Point defects in crystals that contain aluminium: defect formation energy, maximum shift of a host atom and outward shift of the neighbours

We calculated the defect formation energy, maximum shift of a host atom and outward shift of the neighbours of 16 point defects in crystals that contain aluminium with SevenNet-l3i5, using SevenNet 0.13.0, and list them in the table.

| crystal | crystal structure | defect | defect formation energy (eV) | max. shift of a host atom (Å) | mean outward shift of neighbours (Å) |
|---|---|---|---|---|---|
| AlGaO3 | C2/m | Al-on-Ga antisite, cell of 30 atoms | -2.9 | 0.08 | -0.06 |
| AlGa2BN4 | Pm | Al-on-Ga antisite (site 2 of 2), cell of 32 atoms | -1.9 | 0.06 | -0.06 |
| ZnAlGaO4 | R3m | Ga-on-Zn antisite, cell of 28 atoms | -0.1 | 0.12 | -0.09 |
| Al3In3AsP5 | P3m1 | In-on-Al antisite (site 3 of 3), cell of 36 atoms | 0.6 | 0.17 | 0.15 |
| AlCo | CsCl type | Co vacancy, cell of 31 atoms | 1.0 | 0.03 | -0.03 |
| Al2CoRu | Heusler | Ru vacancy, cell of 31 atoms | 1.3 | 0.03 | -0.03 |
| AlRe2 | I4/mmm | Re vacancy, cell of 26 atoms | 1.5 | 0.15 | -0.01 |
| Li3Al2Pd3 | Pmm2 | Al vacancy (site 1 of 2), cell of 31 atoms | 1.6 | 0.26 | -0.03 |
| Al5GaAsP5 | Pmm2 | P-on-Al antisite (next to 1 As and 3 P), cell of 24 atoms | 2.2 | 0.08 | 0.02 |
| AlGa2PN2 | Cm | P-on-Al antisite (3-fold site), cell of 24 atoms | 2.7 | 0.84 | 0.17 |
| AlInAs2 | Cm | As vacancy (site 1 of 6), cell of 23 atoms | 3.1 | 1.37 | -0.27 |
| Al2Ru | I4/mmm | Ru-on-Al antisite, cell of 27 atoms | 3.3 | 0.20 | -0.03 |
| Al2CdS4 | spinel | Al vacancy, cell of 27 atoms | 4.7 | 0.83 | 0.22 |
| Al2GaInN4 | Cm | N-on-Ga antisite, cell of 32 atoms | 6.0 | 0.30 | 0.13 |
| AlGa3O6 | R3 | Al vacancy, cell of 39 atoms | 11.8 | 0.21 | 0.19 |
| YAlO3 | Imma | Y vacancy, cell of 39 atoms | 11.9 | 0.22 | 0.19 |

The 3 crystals that contain indium have a mean maximum shift of a host atom of 0.61 Å, against 0.24 Å for the others. On the whole, the maximum shift of a host atom is larger where the defect formation energy is higher, although the rule is not strict. One exception is the Al vacancy in AlGa3O6, which has a higher defect formation energy than the P-on-Al antisite in AlGa2PN2 (11.8 eV against 2.7 eV) but a smaller maximum shift of a host atom (0.21 Å against 0.84 Å). The defect energies are for neutral defects, with atoms exchanged with the pure elements.